I calculated the density of states near the Fermi level and mean nearest-neighbour distance of 10 crystals that contain mercury with PBE. The program used was SIESTA. The results are collected in the table.

```
crystal     structure  DOS within 0.2 eV of the Fermi level (states/eV per atom)  mean nearest-neighbour distance (Å)
LiY3Hg2Pd2       R-3m                                                       0.81                               2.8504
LiHgSn       P6_3/mmc                                                       0.48                               2.9701
CaHgAs       P6_3/mmc                                                       0.41                               2.9686
Hg3Sb2          Pn-3m                                                       0.40                               2.9711
Ag3Hg3Sn2        Pmm2                                                       0.35                               2.9990
ZnHgS2         P4/mmm                                                       0.25                               2.6891
Cd3Hg3P4        P-42m                                                       0.25                               2.7207
AuHg        NiAs type                                                       0.23                               2.8346
Hg2P3            C2/m                                                       0.16                               2.4279
CdHgO2         P4/mmm                                                       0.15                               2.4192
```

The columns for mean nearest-neighbour distance and density of states near the Fermi level show a trend. The density of states near the Fermi level mostly increases as the mean nearest-neighbour distance increases. Comparing Ag3Hg3Sn2 and LiY3Hg2Pd2 shows an exception. The mean nearest-neighbour distance is larger for Ag3Hg3Sn2 (2.9990 Å) than for LiY3Hg2Pd2 (2.8504 Å). The density of states near the Fermi level, however, is lower for Ag3Hg3Sn2 (0.35 states/eV per atom) than for LiY3Hg2Pd2 (0.81 states/eV per atom). LiY3Hg2Pd2 has a density of states near the Fermi level of 0.81 states/eV per atom. This is the highest density of states near the Fermi level in the table. CdHgO2 has the lowest density of states near the Fermi level, at 0.15 states/eV per atom.